## Properties of crystals that contain titanium: density of states near the Fermi level and Fermi velocity

For 11 crystals that contain titanium, the density of states near the Fermi level and Fermi velocity were calculated with PW91, using FLEUR MaX-R8.1, and are collected in the table. Before these calculations, the structures were relaxed with PBE. No calculation is involved in the mean atomic mass, which is fixed by the formula.

```
crystal,structure,DOS within 0.2 eV of the Fermi level (states/eV per atom),mean Fermi velocity (×10⁵ m/s),mean atomic mass (u)
TiSi,I-4m2,0.402,3.83,37.98
TiSi,Cmmm,0.595,4.29,37.98
Ti2AlCu,Pmmm,1.012,3.00,46.57
TiAlCoNi,P4mm,0.816,2.60,48.12
TiAl2Ag,P3m1,0.947,2.31,52.43
TiTaC2,R-3m,0.304,6.60,63.21
TiSe,NiAs type,0.655,2.53,63.42
TiAlRu2,Heusler,0.903,3.31,69.25
TiFeSb,half-Heusler,0.982,2.02,75.16
TiMo2,I4/mmm,0.795,4.75,79.92
TiWSe2,P-3m1,0.745,3.81,97.41
```

The density of states near the Fermi level is highest for Ti2AlCu and lowest for TiTaC2, with values of 1.012 states/eV per atom and 0.304 states/eV per atom respectively. Crystals with a higher density of states near the Fermi level mostly have a lower Fermi velocity. One exception is given by TiAlRu2 and TiSe, with values of density of states near the Fermi level of 0.903 states/eV per atom and 0.655 states/eV per atom and values of Fermi velocity of 3.31 ×10⁵ m/s and 2.53 ×10⁵ m/s. Here the crystal with the higher density of states near the Fermi level, TiAlRu2, has the higher Fermi velocity. A further exception is given by Ti2AlCu and TiAl2Ag: the density of states near the Fermi level of Ti2AlCu is higher (1.012 states/eV per atom against 0.947 states/eV per atom), yet its Fermi velocity is higher (3.00 ×10⁵ m/s against 2.31 ×10⁵ m/s). Averaged over the 4 crystals that contain aluminium, the density of states near the Fermi level is 0.919 states/eV per atom. The remaining crystals average 0.640 states/eV per atom.